We ran PBE+D3+SOC calculations in GPAW 26.7.0 for 15 crystals of three elements. The table shows the resulting band gaps. The crystal structures were relaxed beforehand with another method, PBEsol. No calculation is needed for the mean atomic mass. The formula gives it.

| crystal | mean atomic mass (u) | band gap (eV) |
|---|---|---|
| MgAuSn (half-Heusler) | 113.33 | 0.0 |
| Al2Cu3Ag3 (R-3m) | 71.03 | 0.0 |
| Ga2SbAs (P-4m2) | 84.03 | 0.0 |
| Cd2SeS (P3m1) | 83.96 | 0.6 |
| CdSiAs2 (I-42d) | 72.58 | 0.6 |
| GaAlAs2 (P3m1) | 61.64 | 0.7 |
| Ga4As3P (Cm) | 66.83 | 0.7 |
| Ga2AsP (P-4m2) | 61.34 | 1.1 |
| Zn2SeS (P3m1) | 60.45 | 1.4 |
| GaAlP2 (P3m1) | 39.66 | 1.5 |
| GaAlN2 (P3m1) | 31.18 | 3.0 |
| LaOF (R-3m) | 57.97 | 4.3 |
| LaOF (P4/nmm) | 57.97 | 4.7 |
| LaOF (half-Heusler) | 57.97 | 4.9 |
| SrBrF (P4/nmm) | 62.17 | 5.0 |

As a rule, a larger band gap comes with a lower mean atomic mass. There may be exceptions. Take SrBrF and GaAlP2. The band gap of SrBrF is larger (5.0 eV vs. 1.5 eV), but its mean atomic mass is higher (62.17 u vs. 39.66 u). This goes against the trend. LaOF (half-Heusler) and GaAlN2 are also an exception. LaOF (half-Heusler) has the larger band gap (4.9 eV against 3.0 eV). But its mean atomic mass is higher: 57.97 u against 31.18 u. Take the 4 crystals that contain fluorine. On average, their band gap is 4.7 eV. The other crystals average 0.9 eV. Going down a group gives this series: GaAlN2 3.0 eV, GaAlP2 1.5 eV, GaAlAs2 0.7 eV. The band gap drops with every step.

With PBE+D3+SOC, calculated band gaps usually fall below measured ones.